## Computed band gaps of crystals of three elements

This log entry collects the band gaps of 8 crystals of three elements, calculated at the HSE06 level in VASP. For the structures, a prior LDA relaxation was used. The mean atomic mass is not a calculated result but follows directly from the formula.

\begin{tabular}{lrr}
\hline
crystal & band gap (eV) & mean atomic mass (u) \\
\hline
ScAl3N4 (P-43m) & 4.521 & 22.74 \\
Mg5SeS4 (I4/mmm) & 3.582 & 32.87 \\
Hf3Ge3N8 (Pm) & 2.729 & 61.82 \\
Hf5GeN8 (Pm) & 2.521 & 76.94 \\
Sc3InN4 (Pm-3m) & 1.333 & 38.21 \\
Sr2CaF6 (P-3m1) & 9.309 & 36.59 \\
GaBiN2 (P3m1) & 0.000 & 76.68 \\
Mn2P2O7 (P2\_1/c) & 4.607 & 25.80 \\
\hline
\end{tabular}

Of all entries, Sr2CaF6 comes out with the largest band gap (9.309 eV) and GaBiN2 with the smallest band gap (0.000 eV). On the whole, mean atomic mass and band gap move in opposite directions. Where the mean atomic mass is higher, the band gap is mostly smaller. Compared with ScAl3N4, Sr2CaF6 has a higher mean atomic mass, 36.59 u against 22.74 u, and nevertheless a larger band gap, 9.309 eV against 4.521 eV.